# Computed densities of states near the Fermi level of crystals that contain lead

The table lists the densities of states near the Fermi level of 12 crystals that contain lead, which we calculate with SCAN in GPAW. Before these calculations, we relax the crystal structures with PBE. We take the mean atomic mass directly from the formula, not from the calculations.

| crystal | structure | DOS within 0.2 eV of the Fermi level (states/eV per atom) | mean atomic mass (u) |
|---|---|---|---|
| V6GaPb | Pm-3 | 1.365 | 73 |
| Cr6GaPb | Pm-3 | 0.736 | 74 |
| Ca4Cu2PbBi | R-3m | 0.272 | 88 |
| Cd3Pb3B2C2 | P-6m2 | 0.400 | 100 |
| Ge3Pb | P3m1 | 0.182 | 106 |
| NbSnPbC | P3m1 | 0.617 | 108 |
| Ge2SnPb | R3m | 0.125 | 118 |
| GePb3C2 | I-4m2 | 0.233 | 120 |
| GePb2C | P3m1 | 0.414 | 125 |
| SiGe3Pb4 | Pm | 0.316 | 134 |
| Ge2Pb5C | Pm | 0.387 | 149 |
| Ta6GaPb | Pm-3 | 1.285 | 170 |

The density of states near the Fermi level is highest for V6GaPb, at 1.365 states/eV per atom, and lowest for Ge2SnPb, at 0.125 states/eV per atom. The mean atomic mass does not follow the density of states near the Fermi level in any clear way across these crystals. The 3 crystals that contain gallium have a mean density of states near the Fermi level of 1.129 states/eV per atom, and the others have one of 0.327 states/eV per atom.